**Minimum direct gap, volume per atom and density of crystals that contain nitrogen**

In this example, 7 crystals that contain nitrogen are compared. Their minimum direct gap, volume per atom and density were calculated with rev-vdW-DF2, using VASP 6.6.1. The column of mean atomic mass was not produced by the calculations. It is simply worked out from the formula.

```
crystal           mean atomic mass (u)  minimum direct gap (eV)  volume per atom (Å³)  density (g/cm³)
Ge2BrN (Pmn2_1)                     60                      1.1                  19.3             5.13
HfNCl (R-3m)                        76                      2.5                  16.9             7.46
Y2GaBN4 (Pmm2)                      39                      0.4                  13.1             4.99
AlB5P3N3 (P-6m2)                    18                      0.6                  12.9             2.32
B2SbN3 (C2/m)                       31                      0.7                  12.4             4.12
GaB2N3 (C2/m)                       22                      2.4                  10.6             3.48
Al3InB2N6 (P3m1)                    25                      1.0                   9.8             4.25
```

For HfNCl, the density is highest in the table, at 7.46 g/cm³. For AlB5P3N3, it is lowest, at 2.32 g/cm³. It can be seen that mean atomic mass and density mostly rise together: the crystals with a higher mean atomic mass usually have a higher density.

Not all crystals follow the trend, as B2SbN3 and Al3InB2N6 show. The mean atomic mass is higher for B2SbN3 (31 u versus 25 u), but the density of B2SbN3, 4.12 g/cm³, is lower than that of Al3InB2N6, 4.25 g/cm³. In B2SbN3 the atoms are heavier than in Al3InB2N6, yet the density is lower. This is because the volume per atom of B2SbN3, 12.4 Å³, is greater than that of Al3InB2N6, 9.8 Å³.

Calculations like these are not able to show that every one of these crystals can be made. A number of them exist only on paper.